## Band gap and volume per atom, crystals of space group Imm2

8 crystals of space group Imm2 with their band gap and volume per atom, calculated with r2SCAN in the unnamed code. Mean atomic mass: from the formula, not from the calculations.

```
crystal       band gap (eV)  mean atomic mass (u)  volume per atom (Å³)
Si3Sn3N8               1.99                  39.5                  10.7
Ge3Sn3N8               0.93                  49.0                  11.6
AlIn2P3                1.80                  58.3                  23.8
TaWMo2Si4Ge4           0.00                  80.0                  14.5
AlIn2As3               0.81                  80.2                  26.4
HfWMoN3                0.00                  83.4                  11.2
W7MoN8                 0.00                  93.4                  10.1
AlIn2Sb3               0.63                 103.7                  33.1
```

On the whole, the higher the mean atomic mass, the smaller the band gap. Against the trend, AlIn2Sb3 has a higher mean atomic mass than TaWMo2Si4Ge4, 103.7 u against 80.0 u, while its band gap of 0.63 eV is larger than the 0.00 eV of TaWMo2Si4Ge4. Going down the group in AlIn2P3 1.80 eV, AlIn2As3 0.81 eV, AlIn2Sb3 0.63 eV, band gap falls at every step.